The following table contains calculated minimum direct gap and electron affinity for 6 sheets that contain iodine. The calculations were done with PBE+D3(BJ) in GPAW 26.7.0.

| crystal | form | minimum direct gap (eV) | electron affinity (eV) |
|---|---|---|---|
| TeI | single layer | 0.81 | 4.577 |
| MgZnI4 | 2 layers | 2.27 | 4.156 |
| CdI2 | parallel, I over Cd | 2.42 | 4.021 |
| YBiI6 | 2 layers | 2.99 | 3.470 |
| CuI | 2 layers | 1.82 | 2.897 |
| MgI2 | parallel, I over Mg | 4.08 | 2.731 |

In this set, the electron affinity is largest for TeI and smallest for MgI2. As a rule, though with some exceptions, I find a smaller electron affinity for crystals whose minimum direct gap is larger. The tendency does not hold for CdI2 and CuI. The minimum direct gap of CdI2 is larger (2.42 eV, against 1.82 eV for CuI). Its electron affinity is larger (4.021 eV, against 2.897 eV).